Screening results: mean nearest-neighbour distance, Poisson's ratio and longitudinal speed of sound for crystals that contain zinc

We ran PBEsol calculations in VASP for 20 crystals that contain zinc. The table gives the resulting mean nearest-neighbour distance, Poisson's ratio and longitudinal speed of sound for each of them.

| crystal | mean nearest-neighbour distance (Å) | Poisson's ratio | longitudinal speed of sound (km/s) |
|---|---|---|---|
| MgZn2CdO4 (I-42m) | 2.00 | 0.3796 | 5.7 |
| ZnCdNiSn (P3m1) | 2.52 | 0.3740 | 3.7 |
| Mg2ZnCdS2O2 (Pm) | 2.09 | 0.3662 | 5.3 |
| Ti2ZnCdO6 (R3) | 1.93 | 0.3585 | 6.6 |
| Mg2ZnCdSe2S2 (Cmm2) | 2.43 | 0.3527 | 4.6 |
| MnZn2Au (P4/mmm) | 2.64 | 0.3520 | 4.1 |
| Mg2ZnCdTe4 (P3m1) | 2.73 | 0.3482 | 3.5 |
| MgZn (Pmma) | 2.80 | 0.3481 | 4.4 |
| MgZnCd2Te4 (Cm) | 2.72 | 0.3453 | 3.4 |
| MgZnSe2 (Cm) | 2.48 | 0.3440 | 4.4 |
| MgZn3Cd2S6 (P31m) | 2.37 | 0.3440 | 4.9 |
| Zn3Pt (P-6m2) | 2.65 | 0.3437 | 4.1 |
| Zn3HgSe4 (P3m1) | 2.47 | 0.3306 | 3.8 |
| Zn3CdTeS3 (P3m1) | 2.39 | 0.3247 | 4.5 |
| La2ZnO4 (I4/mmm) | 2.13 | 0.3233 | 5.7 |
| HfZn2SnO6 (R3) | 2.00 | 0.3133 | 6.2 |
| Zn4Se3S (P-43m) | 2.38 | 0.3101 | 4.6 |
| Zn4TeSe3 (Amm2) | 2.46 | 0.3048 | 4.2 |
| ZrZn2 (cubic Laves) | 2.72 | 0.2866 | 5.1 |
| ZnSnSb2 (I-42d) | 2.68 | 0.2854 | 3.7 |

At the top of the range, the Poisson's ratio of MgZn2CdO4 is highest, at 0.3796. At the bottom sits ZnSnSb2, with 0.2854. There is no clear link between the mean nearest-neighbour distance and the Poisson's ratio in these results. Of all the crystals, 9 contain cadmium. Their mean Poisson's ratio is 0.3548, against 0.3220 for the remaining ones. Calculations like these don't tell us whether all of these crystals can actually be made, and some of them exist only on paper.